For 11 crystals that contain platinum, the table gives the mean nearest-neighbour distance, elastic constant C13, Poisson's ratio and density as we calculate them with PBE, using CP2K.

| crystal | structure | mean nearest-neighbour distance (Å) | C13 (GPa) | Poisson's ratio | density (g/cm³) |
|---|---|---|---|---|---|
| K2PtC2 | P-3m1 | 2.129 | 9.18 | 0.30 | 4.0 |
| Rb2PtC2 | P-3m1 | 2.195 | 7.00 | 0.30 | 4.7 |
| Li2PtC2 | P-3m1 | 1.831 | 19.06 | 0.30 | 5.6 |
| CdPtS2 | P4/mmm | 2.628 | 44.94 | 0.34 | 8.4 |
| Al2Pt | I4/mmm | 2.594 | 83.51 | 0.36 | 9.0 |
| PtS | P4_2/mmc | 2.342 | 116.40 | 0.38 | 9.8 |
| PdPtSe2 | P-3m1 | 2.656 | 94.12 | 0.46 | 10.0 |
| PtRu5 | P-6m2 | 2.645 | 177.34 | 0.28 | 13.7 |
| AgPt | P4/mmm | 2.793 | 128.06 | 0.38 | 15.2 |
| HgPt | P4/mmm | 2.920 | 130.72 | 0.39 | 18.1 |
| AuPt | P4/mmm | 2.843 | 173.45 | 0.41 | 19.5 |

PdPtSe2 has the highest Poisson's ratio in the table, 0.46, and PtRu5 has the lowest Poisson's ratio, 0.28. As a tendency, the table pairs a higher Poisson's ratio with a larger mean nearest-neighbour distance. PtS and PtRu5 go against this tendency. The Poisson's ratio of PtS is higher (0.38 against 0.28), yet its mean nearest-neighbour distance is smaller (2.342 Å against 2.645 Å). The 3 crystals that contain carbon have a mean Poisson's ratio of 0.30, the others one of 0.38.